Change in volume per atom and distance to the site's neighbours for point defects in crystals that contain tungsten

The following table contains calculated change in volume per atom and distance to the site's neighbours for 8 point defects in crystals that contain tungsten. All calculations used SevenNet-l3i5 and were run in SevenNet.

| crystal | crystal structure | defect | change in volume (%) | mean distance to neighbours (Å) |
|---|---|---|---|---|
| W3Mo4 | R3m | Ta-doped, cell of 28 atoms | 0.2 | 2.773 |
| Ta2NbWC4 | P3m1 | Bi-doped, cell of 32 atoms | 2.6 | 2.452 |
| Ti4WC5 | R-3m | 5% S | 1.9 | 2.324 |
| ZnWO4 | P2/c | Cl-doped, cell of 24 atoms | 7.9 | 2.309 |
| WMoB4 | R3m | S-doped, cell of 24 atoms | 2.7 | 1.981 |
| SrWO4 | I4_1/amd | 25% V | −1.3 | 1.744 |
| W3MoO12 | Amm2 | N-doped, cell of 32 atoms | 0.7 | 1.726 |
| WMoO6 | P4/n | N-doped, cell of 32 atoms | 1.8 | 1.719 |

Across the table, the distance to the site's neighbours is largest for Ta-doped W3Mo4 (2.773 Å) and smallest for N-doped WMoO6 (1.719 Å). The distance to the site's neighbours and the change in volume per atom do not appear to be correlated in any obvious way for these crystals. A similar distance to the site's neighbours does not imply a similar change in volume per atom: Ti4WC5 with 5% S and Cl-doped ZnWO4 have a distance to the site's neighbours of 2.324 Å and 2.309 Å respectively, whereas their changes in volume per atom are 1.9 % and 7.9 %.